**Density and volume per atom of crystals that contain arsenic**

Table below has 13 crystals that contain arsenic. Columns: density and volume per atom. All values calculated with rev-vdW-DF2 in VASP.

```
crystal	density (g/cm³)	volume per atom (Å³)
ThAs (rock salt)	9.5	26.9
Ag2PbAsI (P3m1)	7.5	27.7
GaBBiAs (R3m)	7.1	21.2
Ge2As2Te5 (P-3m1)	6.2	27.6
TiAsI (P3m1)	5.5	25.2
As4PI (P4mm)	5.3	24.0
Cr2AsIBr2 (Pmm2)	5.1	25.0
VCrAs2Cl2 (P-6m2)	5.0	17.9
Al3B5As8 (Pm)	4.5	17.1
InB4As2N3 (Cm)	4.2	13.9
CoAs2PCl2 (C2)	4.0	21.5
AlB3As4 (Pmm2)	3.8	19.8
B2AsN (C2)	3.2	14.4
```

Most crystals here follow one pattern. The larger the volume per atom, the higher the density. A few break it. Not all pairs follow. For Cr2AsIBr2, volume per atom is 25.0 Å³ and density is 5.1 g/cm³. For GaBBiAs, volume per atom is 21.2 Å³ and density is 7.1 g/cm³. So the larger volume per atom comes with the lower density here.

Density is the mean atomic mass divided by the volume per atom. With mass in u and volume in Å³, multiply by 1.6605 to get g/cm³. Largest value of density is for ThAs (9.5 g/cm³). Smallest is for B2AsN (3.2 g/cm³).